## Crystals that contain selenium and their computed formation energy and band gap

For 12 crystals that contain selenium, we calculated formation energy and band gap with PBE as implemented in GPAW, and the results are collected below. The mean atomic mass column is not a result of the calculations but follows from the formula.

| crystal | formation energy (eV/atom) | band gap (eV) | mean atomic mass (u) |
|---|---|---|---|
| YAlSe3 (R3c) | -1.26 | 1.5 | 70.56 |
| Cs5KZnSe4 (Cc) | -1.05 | 1.5 | 98.63 |
| Mg3Te2Se (P6_3mc) | -0.99 | 1.9 | 67.85 |
| Mg4Te3Se (P3m1) | -0.96 | 2.0 | 69.87 |
| Mg5PbTe5Se (P3m1) | -0.81 | 1.5 | 87.14 |
| RbAuSe (Cmcm) | -0.76 | 1.7 | 120.47 |
| ZrMoSe8 (P422) | -0.54 | 0.0 | 81.89 |
| Cd2SeS (R-3m) | -0.49 | 0.0 | 83.96 |
| MgSn4Te2Se3 (Cm) | -0.47 | 0.2 | 99.13 |
| HfAg4SnPb2Se8 (C2) | -0.42 | 0.7 | 110.93 |
| ZnAg2SiSe4 (C2) | -0.30 | 0.0 | 78.14 |
| TlAgSe (Pnma) | -0.23 | 0.6 | 130.41 |

As a rule, crystals with a higher formation energy here have a smaller band gap, though not every pair follows it. Look at Mg4Te3Se and YAlSe3 to see that the rule is not strict: Mg4Te3Se has a higher formation energy (-0.96 eV/atom against -1.26 eV/atom), but a larger band gap (2.0 eV against 1.5 eV).

At one end of the formation energy range we find TlAgSe with -0.23 eV/atom, and at the other end YAlSe3 with -1.26 eV/atom. The 3 crystals that contain silver have a mean formation energy of -0.32 eV/atom, and the others one of -0.81 eV/atom.